## Values of mean nearest-neighbour distance and maximum atomic spin moment calculated for films with (100) faces

The mean nearest-neighbour distance and maximum atomic spin moment reported here for 7 films with (100) faces are calculated values. They were obtained with GPAW 26.7.0, using PBEsol.

```
crystal	crystal structure	film	mean nearest-neighbour distance (Å)	max. spin moment of an atom (μB)
CrO2(100)	P4_2/mnm	8.8 Å	1.8258	2.134
TiVO4(100)	I-4m2	5.6 Å	1.8368	0.798
Mn2As(100)	P4/nmm	3.6 Å	2.4385	3.162
Mn2Ga5(100)	P4/mbm	4.3 Å	2.4459	2.045
YMnSi(100)	P4/nmm	7.7 Å	2.4840	2.183
CeRu2Si2(100)	I4/mmm	8.3 Å	2.4993	0.226
CsMnP(100)	P4/nmm	5.7 Å	2.6241	2.577
```

With 3.162 μB, Mn2As(100) has the largest maximum atomic spin moment of all crystals in the table, whereas the maximum atomic spin moment of CeRu2Si2(100) is smallest, at 0.226 μB. Within this set, the mean nearest-neighbour distances and maximum atomic spin moments show no evident correlation. For YMnSi(100) and CeRu2Si2(100), nearly identical mean nearest-neighbour distances (2.4840 Å vs 2.4993 Å) are accompanied by distinctly different maximum atomic spin moments (2.183 μB vs 0.226 μB).